### Computed density and mean nearest-neighbour distance of crystals of space group P4/mmm

For 7 crystals of space group P4/mmm, the density and mean nearest-neighbour distance were computed with PBEsol in VASP 6.6.1. The table shows them. The mean atomic mass is not an output of the calculations but is fixed by the formula.

\begin{tabular}{lrrr}
\hline
crystal & density (g/cm³) & mean nearest-neighbour distance (Å) & mean atomic mass (u) \\
\hline
Hf2Fe4SnC & 11.6 & 2.515 & 88.89 \\
ScZrRu2 & 8.6 & 2.770 & 84.58 \\
Ag4BrCl3 & 6.7 & 2.908 & 77.22 \\
TaP4 & 6.2 & 2.292 & 60.97 \\
La2MnAlS6 & 4.7 & 2.472 & 55.21 \\
LiNiCu2 & 7.2 & 2.488 & 48.18 \\
TaNbO4F2 & 5.2 & 1.952 & 46.98 \\
\hline
\end{tabular}

In most cases, the crystal with the higher mean atomic mass also has the higher density. Not every pair follows the tendency. TaP4 has a higher mean atomic mass than LiNiCu2 (60.97 u against 48.18 u), yet its density of 6.2 g/cm³ is lower than the 7.2 g/cm³ of LiNiCu2.

TaP4 is less dense than LiNiCu2 because its volume per atom is larger, 16.305 Å³ against 11.050 Å³. This holds although its atoms are heavier, as density is mean atomic mass over volume per atom. Of the crystals in the table, Hf2Fe4SnC has the highest density, 11.6 g/cm³, and La2MnAlS6 the lowest density, 4.7 g/cm³.